Computed density of states near the Fermi level, density and mean nearest-neighbour distance of crystals of space group C222

Calculated here with PBE in GPAW: density of states near the Fermi level, density and mean nearest-neighbour distance of 8 crystals of space group C222, one row per crystal. The mean atomic mass follows from the formula alone and is not an output of the runs.

| crystal | mean atomic mass (u) | DOS within 0.2 eV of the Fermi level (states/eV per atom) | density (g/cm³) | mean nearest-neighbour distance (Å) |
|---|---|---|---|---|
| V2O | 39.3 | 0.921 | 5.8 | 2.01 |
| HfV2O6 | 41.8 | 0.235 | 3.3 | 1.80 |
| Nb2CrSi6 | 45.1 | 0.424 | 5.4 | 2.52 |
| TiTa2Si6 | 64.3 | 0.244 | 7.3 | 2.58 |
| Ta2CrSi6 | 64.7 | 0.399 | 7.7 | 2.52 |
| Ta2MoSi6 | 69.6 | 0.315 | 8.1 | 2.57 |
| Ta2WSi6 | 79.4 | 0.293 | 9.2 | 2.57 |
| AuSn8Sb | 126.8 | 0.497 | 7.5 | 2.95 |

Crystals with a larger mean nearest-neighbour distance tend to have a higher mean atomic mass as well, though not in every case. Compared with Ta2MoSi6, TiTa2Si6 has a larger mean nearest-neighbour distance, 2.58 Å against 2.57 Å, and nevertheless a lower mean atomic mass, 64.3 u against 69.6 u. Looking down the mean nearest-neighbour distance column, the values run from 1.80 Å for HfV2O6 to 2.95 Å for AuSn8Sb.